Band gaps for a set of crystals of three elements

The table below lists the band gaps of 9 crystals of three elements, calculated with PBE in CP2K. Structural relaxation was done separately with PBEsol, and the relaxed structures were used as input. The mean atomic mass in the table is not a result of the calculations but follows directly from the formula.

| crystal | structure | band gap (eV) | mean atomic mass (u) |
|---|---|---|---|
| ZrTa2C3 | P-3m1 | 0.000 | 81.53 |
| Hg2Re2O7 | Fd-3m | 0.000 | 80.51 |
| V4Fe4N | Imm2 | 0.000 | 49.02 |
| Sc4CN3 | Pm-3m | 0.000 | 29.23 |
| GeSnTe2 | R3m | 0.186 | 111.63 |
| AlIn5N6 | Cm | 0.201 | 57.09 |
| Al4Sb3P | P-43m | 0.809 | 63.02 |
| YAl5N6 | P2/m | 1.938 | 25.65 |
| Ba2OsH6 | Fm-3m | 1.956 | 52.33 |

In this set of crystals, band gap and mean atomic mass do not appear to be related in any clear way.